The following table holds minimum direct gaps of 16 crystals that contain oxygen, as computed with PW91 in FLEUR. Before these calculations, another method, PBE, relaxes the crystal structures. The mean atomic mass is not a calculated result. It follows directly from the formula.

| crystal | mean atomic mass (u) | minimum direct gap (eV) |
|---|---|---|
| Cu2O (Pn-3m) | 47.7 | 0.50 |
| Sr2HfPbO6 (P4/mmm) | 65.7 | 0.96 |
| SiSn3O8 (R-3) | 42.7 | 1.06 |
| PbTiO3 (cubic perovskite) | 60.6 | 1.66 |
| SrCeO3 (P3m1) | 55.1 | 1.94 |
| Ba2ZrTiO6 (P4/mmm) | 51.0 | 1.99 |
| SrZr3Pb2O9 (P4/mmm) | 61.3 | 2.72 |
| NaLaO2 (I4_1/amd) | 48.5 | 3.14 |
| NaNbO3 (R3m) | 32.8 | 3.42 |
| Ba2SrZr3O9 (P4/mmm) | 52.0 | 3.48 |
| LaLuAl2O6 (P-3m1) | 46.4 | 3.67 |
| Mg7ZnO8 (P2/m) | 22.7 | 3.67 |
| La2O3 (P-3m1) | 65.2 | 3.96 |
| SrHfO3 (cubic perovskite) | 62.8 | 4.00 |
| Y2O3 (P-3m1) | 45.2 | 4.44 |
| LuYAl2O6 (R32) | 41.4 | 5.30 |

The mean atomic mass and the minimum direct gap vary here without any clear connection.

These calculations do not show whether all of these crystals can be made, and some exist only on paper.